**Mean nearest-neighbour distance, work function and surface energy: results for films with (11-20) faces**

This table covers 12 films with (11-20) faces. Listed are mean nearest-neighbour distance, work function and surface energy, calculated at the PBEsol level with VASP.

| crystal | crystal structure | film | mean nearest-neighbour distance (Å) | work function (eV) | surface energy (J/m²) |
|---|---|---|---|---|---|
| NiS(11-20) | NiAs type | 6.8 Å | 2.203 | 5.00 | 0.50 |
| CaIn2(11-20) | P6_3/mmc | 7.3 Å | 3.081 | 3.81 | 0.82 |
| TaNbN2(11-20) | P-6m2 | 8.8 Å | 2.140 | 4.33 | 3.33 |
| SrMgCuSb2(11-20) | P3m1 | 8.9 Å | 2.751 | 3.50 | 0.55 |
| TiAl2Co(11-20) | R3m | 8.5 Å | 2.380 | 3.58 | 1.45 |
| Ag2O(11-20) | CdI2 type | 6.2 Å | 2.213 | 4.99 | 1.06 |
| Al3Ir(11-20) | R-3m | 7.2 Å | 2.569 | 4.38 | 1.70 |
| AgPt(11-20) | R-3m | 5.6 Å | 2.670 | 4.87 | 1.86 |
| TiRh(11-20) | WC type | 10.0 Å | 2.586 | 4.00 | 1.93 |
| Li(11-20) | R-3m | 6.1 Å | 2.964 | 3.04 | 0.50 |
| MnSb(11-20) | NiAs type | 6.0 Å | 2.657 | 4.38 | 1.23 |
| Ru2N(11-20) | R-3m | 5.4 Å | 1.868 | 5.65 | 1.31 |

Ru2N(11-20) has the largest work function, 5.65 eV, and Li(11-20) the smallest, 3.04 eV. The table shows a tendency for work function to be smaller where mean nearest-neighbour distance is larger. AgPt(11-20) and TiAl2Co(11-20) run against this tendency. AgPt(11-20) has the larger mean nearest-neighbour distance, 2.670 Å against 2.380 Å, yet its work function is larger: 4.87 eV against 3.58 eV.